The table below lists distance to the site's neighbours, change in volume per atom, substitution energy and gap between filled and empty levels for 10 point defects in crystals that contain tellurium. All values were calculated with HSE06 in the unnamed code.

```
crystal,crystal structure,defect,mean distance to neighbours (Å),change in volume (%),substitution energy (eV),gap between filled and empty levels (eV)
Ga2Te5,I4/m,"Al-doped, cell of 56 atoms",2.6427,0.1,-0.363,1.658
GeTe,R3m,"Nb-doped, cell of 54 atoms",2.9443,-0.6,0.205,0.748
In3AgP2Te2,P-4m2,"S-doped, cell of 32 atoms",2.6633,1.1,0.339,0.000
Mo3Te4,R-3,"P-doped, cell of 28 atoms",2.4284,-1.3,1.063,0.000
Ba2SiTe4,P2_1/m,"La-doped, cell of 28 atoms",3.3728,-2.4,1.192,0.000
AlAgTe2,I-42d,"Cd-doped, cell of 32 atoms",2.8063,1.0,1.278,0.000
CdCuAgSiTe4,I-4,"Au-doped, cell of 40 atoms",2.7567,-1.0,1.355,0.000
Cu2GeTeS2,Imm2,"P-doped, cell of 30 atoms",2.2644,-0.1,1.593,0.000
Zn4BeTe2Se3,Imm2,"Al-doped, cell of 30 atoms",2.5619,1.3,1.630,0.000
AgInTe2,I-42d,"P-doped, cell of 32 atoms",2.4881,-2.4,1.652,0.000
```

Crystals with a higher substitution energy mostly have a smaller gap between filled and empty levels. It is a tendency, not a strict rule. For substitution energy, P-doped AgInTe2 is at the top with 1.652 eV. Al-doped Ga2Te5 is at the bottom with −0.363 eV. All defects here are neutral, and the energies assume atoms are exchanged with the pure elements.